Calculated electron affinity, minimum direct gap and ionisation energy of films that contain mercury

For 7 films that contain mercury, the electron affinity, minimum direct gap and ionisation energy were calculated with PBE+D3(BJ) in CP2K 2026.2, and the results are collected in the following table. The structures used here had previously been relaxed with PBE.

| crystal | crystal structure | film | electron affinity (eV) | minimum direct gap (eV) | ionisation energy (eV) |
|---|---|---|---|---|---|
| Na6Ca2HgO6(110) | – | 7 Å, Ca at the surface | 1.678 | 0.77 | 2.380 |
| HgZnTe2(11-20) | R3m | 11.3 Å | 4.205 | 0.82 | 5.024 |
| CdHg4TeSe4(010) | Imm2 | 4.5 Å | 4.231 | 1.08 | 5.313 |
| ZnHgS2(11-20) | R3m | 8.1 Å | 4.574 | 1.36 | 5.938 |
| Na6HgPb2O6(110) | – | 7 Å, Pb at the surface | 2.901 | 1.40 | 4.296 |
| ZnHgSe2(11-20) | P3m1 | 6.3 Å | 4.276 | 1.46 | 5.739 |
| Na2HgO2(110) | – | 7 Å, Hg at the surface | 2.908 | 1.91 | 4.783 |

At one end of the range lies ZnHgS2(11-20), with an electron affinity of 4.574 eV, and at the other end lies Na6Ca2HgO6(110), with an electron affinity of 1.678 eV. Arranged by the electron affinity, the crystals appear in precisely the order obtained by arranging them by the ionisation energy. Of the crystals listed, 3 contain oxygen. Their mean electron affinity is 2.496 eV, against 4.322 eV for the others.